**Computed maximum gap near the Fermi level and substitution energy of indium-doped crystals**

Using Quantum ESPRESSO at the PBEsol level, we obtain the maximum gap near the Fermi level and substitution energy of 16 indium-doped crystals, listed in the table.

```
crystal,crystal structure,defect,max. gap near the Fermi level (eV),substitution energy (eV)
GaP,wurtzite,"In-doped, cell of 36 atoms",1.249,0.576
AlP,zinc blende,"In-doped, cell of 32 atoms",1.463,0.814
ZnCu2GeS4,I-4,"In-doped, cell of 32 atoms",0.284,1.358
Si3Ge3N8,Pm,"In-doped, cell of 28 atoms",2.943,3.308
MgZn3O4,P3m1,"In-doped, cell of 32 atoms",0.792,0.760
SnPbF4,C222_1,"In-doped, cell of 24 atoms",1.266,0.962
Y2Si2O7,P2_1/m,"In-doped, cell of 44 atoms",4.053,7.675
AlGaB2N4,Cm,"In-doped, cell of 32 atoms",3.275,3.064
YZnGaO4,R3m,"In-doped, cell of 28 atoms",2.079,0.900
Mg2Zn3HgS6,P3m1,"In-doped, cell of 36 atoms",0.768,1.286
BaSrTi2O6,P4mm,"In-doped, cell of 40 atoms",2.287,6.824
Zn2TeS,R3m,"In-doped, cell of 28 atoms",0.756,0.826
GeSn3O8,Immm,"In-doped, cell of 24 atoms",1.003,2.279
Cd5SeS4,Cm,"In-doped, cell of 30 atoms",0.752,0.684
CdTe,I-4m2,"In-doped, +0.75% biaxial strain in the (001) plane, cell of 32 atoms",0.446,0.757
ZrO2,Pca2_1,"In-doped, cell of 24 atoms",3.832,7.758
```

- The largest value of the maximum gap near the Fermi level belongs to In-doped Y2Si2O7 (4.053 eV) and the smallest to In-doped ZnCu2GeS4 (0.284 eV).
- The table shows a tendency for the maximum gap near the Fermi level to increase with the substitution energy.
- A comparison of In-doped ZnCu2GeS4 and In-doped GaP runs against this tendency. In-doped ZnCu2GeS4 has the higher substitution energy of the two (1.358 eV against 0.576 eV), while its maximum gap near the Fermi level (0.284 eV) is smaller than that of In-doped GaP (1.249 eV).
- Grouping the 4 crystals that contain sulfur gives a mean maximum gap near the Fermi level of 0.640 eV. Outside this group the mean is 2.057 eV.

The protocol considers neutral defects only and references their energies to the pure elements for the exchanged atoms.